## Calculated minimum direct gaps of crystals that contain selenium

For 15 crystals that contain selenium we collect here the minimum direct gaps, obtained from calculations with HSE06 in VASP 6.6.1. Before these calculations, all structures were relaxed with PBE+D3(BJ). The mean atomic mass column needs no calculation, since it is fixed by the formula of each crystal.

| crystal | structure | mean atomic mass (u) | minimum direct gap (eV) |
|---|---|---|---|
| ZnHgTeSe | Pmm2 | 118 | 0.6 |
| Sb2Te2Se | R-3m | 116 | 0.4 |
| GaIn3Te2Se2 | P3m1 | 103 | 0.9 |
| MoTeSe | R3m | 101 | 1.9 |
| GaIn3Se4 | Pm | 91 | 1.1 |
| Ga2TeSe | R3m | 87 | 1.0 |
| ZrSe2 | Pa-3 | 83 | 0.5 |
| PtSnSeS3 | P3m1 | 81 | 2.0 |
| TiSn3Se6S2 | P-3m1 | 78 | 1.0 |
| GaSe | P6_3mc | 74 | 1.7 |
| ZnSe | wurtzite | 72 | 2.5 |
| MoSeS | P6_3mc | 69 | 2.1 |
| MoSeS | P3m1 | 69 | 1.6 |
| ZrSn2Se2S4 | P3m1 | 68 | 1.9 |
| SiSeS | P3m1 | 46 | 2.2 |

The minimum direct gap and the mean atomic mass broadly run against each other: where the minimum direct gap is larger, the mean atomic mass is usually lower. A counterexample is provided by MoTeSe and TiSn3Se6S2. With a minimum direct gap of 1.9 eV, MoTeSe lies above TiSn3Se6S2 at 1.0 eV, but its mean atomic mass, at 101 u, is higher than the 78 u found for TiSn3Se6S2. For the 5 crystals that contain tellurium, the minimum direct gap averages 1.0 eV. The other crystals in the table average 1.7 eV.